None of the numbers in this table were measured. They are the effective electron mass and minimum direct gap of 9 crystals that contain yttrium, computed with WC in FLEUR MaX-R8.1. The crystal structures used here had been relaxed beforehand with a different method, PBEsol.

| crystal | structure | electron mass (mₑ) | minimum direct gap (eV) |
|---|---|---|---|
| YIn2N3 | Immm | 0.1 | 0.62 |
| YAlN2 | P-4m2 | 0.3 | 2.18 |
| YSc4InN6 | Cm | 0.3 | 1.10 |
| YScGaN3 | Imm2 | 0.3 | 1.57 |
| LiYS2 | R-3m | 0.4 | 2.81 |
| YScGa2N4 | R-3m | 0.4 | 1.83 |
| YAl2InN4 | R3m | 0.5 | 1.85 |
| LuYO3 | P3m1 | 0.8 | 4.29 |
| La2YScO6 | P3m1 | 1.6 | 3.29 |

Crystals with a larger effective electron mass tend to have a larger minimum direct gap as well. One exception is YScGa2N4. Its effective electron mass of 0.4 mₑ is larger than the 0.3 mₑ of YAlN2, but its minimum direct gap, at 1.83 eV, is smaller than that of YAlN2, at 2.18 eV. The largest minimum direct gap belongs to LuYO3 (4.29 eV), while YIn2N3 has the smallest (0.62 eV). The 6 crystals that contain nitrogen have a mean minimum direct gap of 1.53 eV, while the rest average 3.46 eV.